Below are 8 crystals that contain iron. Their density of states near the Fermi level and maximum atomic spin moment were calculated with PW91. The program was SIESTA. Unlike the other values, the mean atomic mass is fixed by the formula.

| crystal | DOS within 0.2 eV of the Fermi level (states/eV per atom) | max. spin moment of an atom (μB) | mean atomic mass (u) |
|---|---|---|---|
| InFeO3 (P6_3/mmc) | 0.385 | 3.890 | 44 |
| MnFe2 (Fmmm) | 1.083 | 2.284 | 56 |
| Fe2Ni (I4/mmm) | 0.796 | 2.627 | 57 |
| FeNi (R-3m) | 0.906 | 2.613 | 57 |
| ZnCrFeNi (P4mm) | 0.936 | 3.329 | 58 |
| Fe2Co2NiPd3 (P2/m) | 0.896 | 3.063 | 76 |
| FePd (R-3m) | 0.928 | 2.996 | 81 |
| FePt (CsCl type) | 1.401 | 3.120 | 125 |

The maximum atomic spin moment ranges from 2.284 μB for MnFe2 to 3.890 μB for InFeO3. For these crystals, knowing the density of states near the Fermi level does not help to guess the maximum atomic spin moment.